Calculated values of effective hole mass and band gap follow for 11 crystals of space group P2/m. Method: r2SCAN. Program: VASP. Relaxation of the structures was done first, with PBEsol. The mean atomic mass comes from the formula, not from the calculations.

| crystal | hole mass (mₑ) | mean atomic mass (u) | band gap (eV) |
|---|---|---|---|
| ScAlN2 | 0.46 | 24.99 | 1.1 |
| Al5InN6 | 0.86 | 27.81 | 4.2 |
| Ti3GeO8 | 1.93 | 28.69 | 2.0 |
| YAl2GaN4 | 0.46 | 33.58 | 1.3 |
| NaLaMg4P4 | 0.40 | 38.30 | 1.3 |
| LaScO3 | 1.59 | 46.37 | 3.2 |
| Y2ScInN4 | 0.45 | 49.20 | 1.2 |
| Y5InN6 | 0.45 | 53.62 | 1.1 |
| ZrHf3O8 | 1.89 | 62.89 | 4.3 |
| NaLaMg4Sb4 | 0.28 | 74.62 | 0.8 |
| NaLaMg4Bi4 | 0.21 | 109.50 | 0.8 |

A larger effective hole mass tends to go with a larger band gap, though not in every case. One exception: ScAlN2 has a larger effective hole mass than NaLaMg4P4, 0.46 mₑ against 0.40 mₑ, but a smaller band gap, 1.1 eV against 1.3 eV. A further exception is Ti3GeO8 against Al5InN6. Its effective hole mass is larger, 1.93 mₑ to 0.86 mₑ, but its band gap, 2.0 eV, is smaller than the 4.2 eV of Al5InN6. The smallest effective hole mass is that of NaLaMg4Bi4, 0.21 mₑ. The largest is that of Ti3GeO8, 1.93 mₑ. The 3 crystals that contain oxygen have a mean effective hole mass of 1.80 mₑ. The others average 0.45 mₑ.